Below are the band gap and effective electron mass of 11 crystals that contain scandium. They were calculated with GPAW, using GLLB-SC. Before these calculations, the structures had been relaxed with PBE.

```
crystal,structure,band gap (eV),electron mass (mₑ)
ScBN2,Pna2_1,3.54,1.065
Sc4Ga3BN8,Pm,3.31,0.344
ScInCu2O4,P-3m1,2.09,0.518
Sc3InN4,C2/m,2.58,0.503
ScInN2,Pna2_1,3.50,0.465
ScInCu2O4,P-31m,2.68,0.607
ScAl4BN6,P3m1,4.46,1.634
YScAl2O6,P-3m1,7.07,0.469
Sc2InN3,Immm,2.77,0.510
ScGaN2,Pna2_1,5.22,0.486
Sc3AlIn2N6,C2/m,3.46,0.644
```

At 1.634 mₑ, ScAl4BN6 showed the largest effective electron mass of the table. Sc4Ga3BN8 showed the smallest effective electron mass, at 0.344 mₑ. In these results, band gap and effective electron mass did not appear to be related in any clear way. Of the entries, 3 contain boron. Their mean effective electron mass was 1.014 mₑ, compared with 0.525 mₑ for the others.